## Calculated maximum gap near the Fermi level and distance to the site's neighbours for point defects in crystals that contain sulfur

For 7 point defects in crystals that contain sulfur, maximum gap near the Fermi level and distance to the site's neighbours were calculated with vdW-DF3-opt1 in Quantum ESPRESSO and are given in the table.

```
crystal     crystal structure                      defect  max. gap near the Fermi level (eV)  mean distance to neighbours (Å)
Cu2ZnSnS4               I-42m  Ti-doped, cell of 40 atoms                                0.32                            2.302
HfS2                CdI2 type  Ni-doped, cell of 27 atoms                                0.32                            2.340
CuInS2                  P-4m2                      25% Zn                                0.25                            2.345
WS2                  P6_3/mmc  Si-doped, cell of 24 atoms                                0.72                            2.352
ZnCd6Se3S4                R3m  As-doped, cell of 42 atoms                                0.33                            2.578
Bi2S2O                 P4/nmm                     12.5% P                                0.64                            2.594
SnS2                 I4_1/amd  Ca-doped, cell of 24 atoms                                0.73                            2.793
```

On the whole, a larger distance to the site's neighbours went with a larger maximum gap near the Fermi level in this table. Against this tendency, CuInS2 with 25% Zn had a larger distance to the site's neighbours than Ti-doped Cu2ZnSnS4 (2.345 Å and 2.302 Å) but a smaller maximum gap near the Fermi level (0.25 eV and 0.32 eV). In maximum gap near the Fermi level, the table spanned 0.25 eV (CuInS2 with 25% Zn) to 0.73 eV (Ca-doped SnS2).